Calculated minimum direct gap, effective electron mass and effective hole mass of crystals of space group R3m

Calculations with RPBE in VASP 6.6.1 gave minimum direct gap, effective electron mass and effective hole mass for 6 crystals of space group R3m. The results are listed below. The structures used here come from a relaxation with PBE. That step came first.

| crystal | minimum direct gap (eV) | electron mass (mₑ) | hole mass (mₑ) |
|---|---|---|---|
| YSc2Al2N5 | 1.4 | 0.331 | 0.437 |
| YSc2In2N5 | 1.8 | 0.578 | 0.429 |
| Si4PbC5 | 1.0 | 0.375 | 0.614 |
| YSc3GaN5 | 1.3 | 0.301 | 0.577 |
| YSc2Ga2N5 | 1.5 | 0.432 | 0.669 |
| AlInCdO4 | 1.2 | 0.224 | 2.812 |

YSc2In2N5 has the largest effective electron mass in the table, 0.578 mₑ. The smallest effective electron mass belongs to AlInCdO4, with 0.224 mₑ. Where the effective electron mass is larger, the minimum direct gap is mostly larger too. Si4PbC5 does not follow this. Its effective electron mass is larger than that of YSc3GaN5, 0.375 mₑ against 0.301 mₑ. Yet its minimum direct gap is smaller: 1.0 eV against 1.3 eV. Going down the group, the effective electron mass rises steadily: YSc2Al2N5 0.331 mₑ, YSc2Ga2N5 0.432 mₑ, YSc2In2N5 0.578 mₑ.